# Calculated surface energy, mean nearest-neighbour distance and density of states near the Fermi level of films with (001) faces

Below are 6 films with (001) faces with their surface energy, mean nearest-neighbour distance and density of states near the Fermi level, each calculated with r2SCAN using VASP 6.6.1.

```
crystal    crystal structure   film  surface energy (J/m²)  mean nearest-neighbour distance (Å)  DOS within 0.2 eV of the Fermi level (states/eV per atom)
InN(001)           rock salt  4.7 Å                    1.0                                 2.30                                                      0.118
Cd(001)               I4/mmm  7.2 Å                    0.9                                 2.97                                                      0.418
Sn(001)                  fcc  9.5 Å                    0.3                                 3.23                                                      0.465
Al(001)                  fcc  4.0 Å                    1.1                                 2.82                                                      0.477
PdF2(001)             rutile  5.2 Å                    0.6                                 1.97                                                      0.699
Zr(001)                  fcc  9.1 Å                    1.5                                 3.09                                                      1.977
```

In this table there is no clear relation between the density of states near the Fermi level and the mean nearest-neighbour distance. The mean nearest-neighbour distance spans from 1.97 Å for PdF2(001) to 3.23 Å for Sn(001).